**Table of calculated maximum atomic spin moment and maximum gap near the Fermi level: point defects in crystals that contain lithium**

The following table gives the maximum atomic spin moment and maximum gap near the Fermi level of 14 point defects in crystals that contain lithium, as calculated in VASP with PBE.

| crystal | crystal structure | defect | max. spin moment of an atom (μB) | max. gap near the Fermi level (eV) |
|---|---|---|---|---|
| LiBr | I4/mmm | H interstitial, +2% biaxial strain in the (001) plane, cell of 33 atoms | 0.296 | 1.9 |
| LiSi2N3 | Cmc2_1 | Sb-doped, cell of 36 atoms | 0.240 | 1.9 |
| LiCoO2 | R-3m | H interstitial, +2% biaxial strain in the (0001) plane, cell of 29 atoms | 2.524 | 0.4 |
| Li2Mn3CdO8 | R-3m | Mg-doped, cell of 28 atoms | 2.659 | 0.8 |
| LiTaO3 | Cmcm | Li vacancy, cell of 29 atoms | 0.150 | 3.7 |
| LiH2N | I-4 | Li vacancy (14-fold site), cell of 31 atoms | 0.186 | 2.9 |
| LiF | rock salt | F vacancy, cell of 31 atoms | 0.015 | 5.8 |
| Li2GeTeO6 | R3 | Ge vacancy, cell of 39 atoms | 0.447 | 1.6 |
| Li2PdO2 | Immm | N-doped, cell of 45 atoms | 0.342 | 0.5 |
| LiMnF3 | P6_322 | Cu interstitial, cell of 31 atoms | 4.592 | 1.1 |
| Li2MgMn3O8 | R-3m | Li-on-Mn antisite, cell of 28 atoms | 2.764 | 0.2 |
| LiAsO3 | R-3 | 25% Sn | 0.154 | 2.6 |
| LiPbIO | C2/m | I interstitial, cell of 25 atoms | 0.235 | 1.8 |
| Li2VAlO4 | P2/m | V vacancy, cell of 31 atoms | 1.197 | 1.6 |

The maximum gap near the Fermi level and the maximum atomic spin moment mostly move in opposite directions. A crystal with a larger maximum gap near the Fermi level usually has a smaller maximum atomic spin moment. One exception: the Cu interstitial in LiMnF3 has a larger maximum gap near the Fermi level than the H interstitial in LiCoO2 (1.1 eV against 0.4 eV), while the maximum atomic spin moment of the Cu interstitial in LiMnF3 is larger (4.592 μB against 2.524 μB). Taking the 3 crystals that contain manganese as one group, their mean maximum gap near the Fermi level is 0.7 eV. The remaining crystals have a mean of 2.2 eV.